**Table of work function and density of states near the Fermi level across films with (100) faces**

For 9 films with (100) faces we calculated the work function and density of states near the Fermi level with revPBE, using SIESTA. The results are collected in the table below. Before these calculations, all structures had been relaxed with PBE.

```
crystal         crystal structure                    film  work function (eV)  DOS within 0.2 eV of the Fermi level (states/eV per atom)
NiIrGe2(100)               Pmn2_1                   5.4 Å               4.320                                                       0.50
WO2(100)                   rutile                   7.5 Å               5.767                                                       0.41
CuAuSn8(100)                 C222                  10.0 Å               3.993                                                       0.46
NiSi(100)                    Pnma                  10.4 Å               4.616                                                       0.39
La2Sb(100)                 I4/mmm                   4.7 Å               1.602                                                       1.77
CoNiIrSi6(100)               I4mm                   3.9 Å               4.330                                                       0.41
Fe7Co2C3(100)                   –  8 Å, Co at the surface               3.719                                                       0.87
ZrTiN2(100)                  Pmmn                   6.2 Å               2.600                                                       0.46
Fe3C(100)                       –  8 Å, Fe at the surface               3.543                                                       0.86
```

Sorting by density of states near the Fermi level and by work function gives broadly opposite orders, since crystals with a higher density of states near the Fermi level tend to have a smaller work function. Fe7Co2C3(100) and ZrTiN2(100) go against this tendency. The density of states near the Fermi level of Fe7Co2C3(100) (0.87 states/eV per atom) is higher than that of ZrTiN2(100) (0.46 states/eV per atom), yet its work function (3.719 eV) is larger than the work function of ZrTiN2(100) (2.600 eV). Of the crystals listed, La2Sb(100) has the highest density of states near the Fermi level (1.77 states/eV per atom) and NiSi(100) has the lowest density of states near the Fermi level (0.39 states/eV per atom).